# Calculated elastic constant C33, elastic constant C44 and Fermi velocity of crystals that contain silver

Below you will find 6 crystals that contain silver. Their elastic constant C33, elastic constant C44 and Fermi velocity were computed with r2SCAN in VASP. Unlike the other columns, the mean atomic mass is taken from the formula and not from the calculations.

| crystal | mean atomic mass (u) | C33 (GPa) | C44 (GPa) | mean Fermi velocity (×10⁵ m/s) |
|---|---|---|---|---|
| SrAgO2 (P4/mmm) | 57 | 142 | 27.8 | 8.421 |
| InAg3 (P-6m2) | 110 | 136 | 27.6 | 11.890 |
| LaAg2 (P6/mmm) | 118 | 52 | 19.8 | 4.565 |
| TlAgO2 (R-3m) | 86 | 263 | 5.8 | 2.094 |
| CdAg (WC type) | 110 | 147 | 31.2 | 13.117 |
| AgO (P4_2/mmc) | 62 | 226 | 2.9 | 3.579 |

If you compare pairs of crystals, the one with the higher elastic constant C44 mostly also has the higher Fermi velocity. Compare SrAgO2 with InAg3: SrAgO2 has a higher elastic constant C44 (27.8 GPa versus 27.6 GPa), and still its Fermi velocity of 8.421 ×10⁵ m/s is lower than the 11.890 ×10⁵ m/s of InAg3. CdAg comes out on top in elastic constant C44, at 31.2 GPa, while AgO sits at the bottom with 2.9 GPa.